## Crystals that contain tin compared by densities of states near the Fermi level

Calculations with LDA in CP2K 2026.2 provided the densities of states near the Fermi level of 15 crystals that contain tin, which are summarized in the table below. These calculations start from structures that had previously been relaxed with r2SCAN. The mean atomic mass listed in the table is not a calculated result. It follows directly from the chemical formula.

| crystal | structure | DOS within 0.2 eV of the Fermi level (states/eV per atom) | mean atomic mass (u) |
|---|---|---|---|
| Ni4Sn2BiSb | I4/mmm | 0.66 | 100.37 |
| CoNiSn2 | Pmma | 0.68 | 88.76 |
| Ni3Ag2Sn2 | Cm | 0.63 | 89.89 |
| ZnCuSn2O6 | R3 | 0.44 | 46.23 |
| CuAg5Sn2 | Pm | 0.27 | 105.04 |
| Ti3Sn | Pmmn | 1.10 | 65.58 |
| CdSnB4 | Pmmm | 0.28 | 45.73 |
| In3Cu4Sn | Pmm2 | 0.32 | 89.67 |
| MgIn2SnO6 | P-6m2 | 0.25 | 46.86 |
| V5Sn | Cmmm | 0.96 | 62.24 |
| Cu2SnTe3 | Imm2 | 0.15 | 104.77 |
| NiAg2Sn | P4/nmm | 0.46 | 98.29 |
| Si4Ge4SnC | Cm | 0.08 | 53.36 |
| Cu3Ag3Sn2 | R3m | 0.22 | 93.96 |
| YSn3 | Cu3Au type | 0.55 | 111.26 |

Comparing the density of states near the Fermi level with the mean atomic mass across the table reveals no consistent pattern. Among the entries, 5 contain copper. Their mean density of states near the Fermi level is 0.28 states/eV per atom, compared with 0.57 states/eV per atom for the rest. Of all entries, Si4Ge4SnC shows the lowest density of states near the Fermi level, 0.08 states/eV per atom, and Ti3Sn the highest, 1.10 states/eV per atom.